**Calculated distance to the site's neighbours, change in volume per atom and density of states near the Fermi level of point defects in crystals that contain tellurium**

Table below has 15 point defects in crystals that contain tellurium. Columns: distance to the site's neighbours, change in volume per atom and density of states near the Fermi level. All values calculated with r2SCAN+D3(BJ) in the unnamed plane-wave code.

```
crystal,crystal structure,defect,mean distance to neighbours (Å),change in volume (%),DOS within 0.4 eV of the Fermi level (states/eV per atom)
PtTeSe,P3m1,25% P,2.452,-3.148,0.256
HfTe2,CdI2 type,"Ta-doped, cell of 27 atoms",2.820,-1.905,0.282
PtTe2,CdI2 type,"As-doped, cell of 27 atoms",2.571,-1.517,0.308
W2Mo2Te5Se3,Pm,10% Sb,2.739,-1.200,0.310
In3Te4,R-3m,"Se-doped, cell of 28 atoms",2.698,-1.148,0.220
Hf3Te2,I4/mmm,"Se-doped, cell of 25 atoms",2.756,-1.116,0.494
NbWTe2Se2,P-6m2,12.5% Sb,2.894,-1.089,0.379
TiMo3Te2Se6,Imm2,"Br-doped, cell of 24 atoms",2.585,-0.886,0.303
Zr3TiTe7Se,P3m1,"Bi-doped, cell of 36 atoms",2.986,-0.815,0.415
Zr2HfTe2Se2S2,C2,"Sb-doped, cell of 27 atoms",2.815,-0.634,0.197
Hf2TeSeS2,P3m1,"I-doped, cell of 24 atoms",2.933,-0.348,0.292
Zr3PtTe4S4,Pm,"Cl-doped, cell of 24 atoms",2.894,0.215,0.217
W2Te3Se,Pm,6.25% Nb,2.818,0.350,0.243
Sb8Te3,C2/m,"I-doped, cell of 33 atoms",3.314,0.773,0.314
Hf2TeSe2S,P3m1,25% I,2.925,1.904,0.244
```

Checked density of states near the Fermi level against change in volume per atom. No clear relation in this set. Close in density of states near the Fermi level, not in change in volume per atom. As-doped PtTe2: 0.308 states/eV per atom and −1.517 %. I-doped Sb8Te3: 0.314 states/eV per atom and 0.773 %. The 4 crystals that contain sulfur average 0.237 states/eV per atom in density of states near the Fermi level. The others average 0.320 states/eV per atom. For density of states near the Fermi level, Se-doped Hf3Te2 is at the top with 0.494 states/eV per atom and Sb-doped Zr2HfTe2Se2S2 at the bottom with 0.197 states/eV per atom.